This table holds calculated density, formation energy and mean nearest-neighbour distance for 10 crystals that contain lead. The calculations were done in GPAW at the r2SCAN level.

| crystal | structure | density (g/cm³) | formation energy (eV/atom) | mean nearest-neighbour distance (Å) |
|---|---|---|---|---|
| Cs3CdPb2F9 | P-3m1 | 5.8 | −2.7028 | 2.5019 |
| PbTiO3 | Imma | 8.2 | −2.4988 | 2.1078 |
| CaPbO3 | I4/mcm | 7.0 | −1.8392 | 2.2049 |
| CsPbI2Br | P4/mmm | 4.7 | −1.4108 | 3.3236 |
| TaPbS2 | P6_3/mmc | 8.6 | −1.0345 | 2.5887 |
| BaPb2 | CdI2 type | 8.0 | −0.6621 | 3.2484 |
| Li2CdPb | F-43m | 6.7 | −0.3099 | 2.9932 |
| Hg3PbTe4 | Pm-3m | 9.1 | −0.1532 | 3.1049 |
| Si5Ge6Pb | P3m1 | 4.7 | 0.1217 | 2.4346 |
| Si3Ge3PbC | P3m1 | 5.2 | 0.3093 | 2.2603 |

In this table, the formation energy and the mean nearest-neighbour distance show no clear relation. The highest formation energy in the table belongs to Si3Ge3PbC, at 0.3093 eV/atom. The lowest belongs to Cs3CdPb2F9, at −2.7028 eV/atom.